Listed below are the volume per atom, density and density of states near the Fermi level of 8 crystals of two elements. All values were obtained from PBEsol calculations in ABINIT.

| crystal | volume per atom (Å³) | density (g/cm³) | DOS within 0.2 eV of the Fermi level (states/eV per atom) |
|---|---|---|---|
| TaW (Fd-3m) | 16.5 | 18.369 | 0.700 |
| Ga2Au (antifluorite) | 18.8 | 9.905 | 0.308 |
| HfSi2 (P6_422) | 15.8 | 8.215 | 0.354 |
| SnSe (NiAs type) | 26.7 | 6.158 | 0.212 |
| HfH2 (I4/mmm) | 8.5 | 11.790 | 0.169 |
| ScS (rock salt) | 17.0 | 3.754 | 0.504 |
| NbGe (P2_13) | 16.6 | 8.283 | 0.482 |
| AlNi (C2/m) | 11.9 | 5.959 | 0.381 |

The highest density of states near the Fermi level in the table is found for TaW, with 0.700 states/eV per atom. The lowest density of states near the Fermi level is that of HfH2, with 0.169 states/eV per atom. Within this table, the density of states near the Fermi level cannot be inferred from the density. The two show no clear trend.